The table covers 8 point defects in crystals that contain zirconium. Each row gives density of states near the Fermi level and change in volume per atom as calculated with PBEsol, using the unnamed code.

\begin{tabular}{lrrrr}
\hline
crystal & crystal structure & defect & DOS within 0.4 eV of the Fermi level (states/eV per atom) & change in volume (\%) \\
\hline
Zr5Ga3O & P6\_3/mcm & Hf-doped, cell of 36 atoms & 0.62 & -0.18 \\
Zr5Ge3 & P6\_3/mcm & Sn-doped, cell of 32 atoms & 0.55 & 1.25 \\
ZrHf4Ti2IrSi8 & Pm & 12.5\% Na & 0.41 & 0.55 \\
ZrReSi & P-62m & Hf-doped, cell of 27 atoms & 0.27 & -0.20 \\
Zr2PtIr3Si4 & P-4m2 & Ti-doped, cell of 30 atoms & 0.41 & -0.53 \\
ZrHfTiN3 & Imm2 & C-doped, cell of 30 atoms & 0.37 & 0.51 \\
ZrTe & WC type & Hf-doped, cell of 36 atoms & 0.24 & -0.17 \\
ZrAl2Ga & I4/mmm & Sn-doped, cell of 36 atoms & 0.31 & 1.09 \\
\hline
\end{tabular}

Ti-doped Zr2PtIr3Si4 has the smallest change in volume per atom, -0.53 %, and Sn-doped Zr5Ge3 the largest, 1.25 %. Between the density of states near the Fermi level and the change in volume per atom, this table shows no clear relation.